### Calculated density of states near the Fermi level and Fermi velocity for crystals of space group P4/mmm

For this exercise we calculated the density of states near the Fermi level and Fermi velocity of 10 crystals of space group P4/mmm with PBE+SOC, using GPAW, and collected the results in the table. Keep in mind that the geometries come from a PBEsol relaxation carried out beforehand. No calculation is behind the mean atomic mass. The formula of each crystal determines it.

| crystal | mean atomic mass (u) | DOS within 0.2 eV of the Fermi level (states/eV per atom) | mean Fermi velocity (×10⁵ m/s) |
|---|---|---|---|
| TaNbRu2 | 119.00 | 0.86 | 4.042 |
| InAg2Sn | 112.32 | 0.32 | 11.422 |
| TiRu2W | 108.46 | 0.73 | 4.422 |
| TiTaRu2 | 107.74 | 0.77 | 3.417 |
| HfWC2 | 96.59 | 0.36 | 7.488 |
| HfTaC2 | 95.87 | 0.28 | 7.685 |
| TiNbRu2 | 85.73 | 0.75 | 3.446 |
| NbAlRu2 | 80.51 | 0.31 | 4.428 |
| HfMoC2 | 74.62 | 0.40 | 6.513 |
| TiNbC2 | 41.20 | 0.32 | 6.405 |

- Crystals with a higher density of states near the Fermi level mostly have a lower Fermi velocity, although this is a tendency rather than a strict rule.
- A counterexample is found in HfWC2 and NbAlRu2: 0.36 states/eV per atom against 0.31 states/eV per atom in density of states near the Fermi level, so HfWC2 has the higher density of states near the Fermi level, but 7.488 ×10⁵ m/s against 4.428 ×10⁵ m/s in Fermi velocity, so its Fermi velocity is higher.
- Of the crystals in the table, InAg2Sn has the highest Fermi velocity, 11.422 ×10⁵ m/s, and TiTaRu2 has the lowest, 3.417 ×10⁵ m/s.
- The 5 crystals that contain ruthenium have a mean Fermi velocity of 3.951 ×10⁵ m/s, the others one of 7.903 ×10⁵ m/s.